# Crystals of space group Cmmm compared by density and volume per atom

Calculations with PBEsol, run in the unnamed code, provide the density and volume per atom of the 10 crystals of space group Cmmm in the table below. Unlike the other columns, the mean atomic mass comes from the formula alone, not from the calculations.

| crystal | density (g/cm³) | mean atomic mass (u) | volume per atom (Å³) |
|---|---|---|---|
| Te | 6.8 | 128 | 31.2 |
| OsCl4 | 4.4 | 66 | 25.3 |
| LaAl2Ag3 | 7.3 | 86 | 19.6 |
| TiTa | 11.1 | 114 | 17.1 |
| TiSi2 | 4.0 | 35 | 14.3 |
| AlNi4Bi | 9.5 | 78 | 13.7 |
| AlNi | 6.1 | 43 | 11.7 |
| Al3Ni5 | 6.9 | 47 | 11.3 |
| Ti3O4 | 4.9 | 30 | 10.0 |
| C | 3.5 | 12 | 5.8 |

Of all entries, TiTa has the highest density, at 11.1 g/cm³, and C the lowest density, at 3.5 g/cm³. In most cases, a crystal with a higher mean atomic mass also shows a higher density. Te runs against this tendency: its mean atomic mass is higher than that of AlNi4Bi (128 u against 78 u), yet its density is lower (6.8 g/cm³ against 9.5 g/cm³). Te has heavier atoms than AlNi4Bi, yet it has the lower density. The reason lies in the volume per atom, which is 31.2 Å³ for Te and 13.7 Å³ for AlNi4Bi.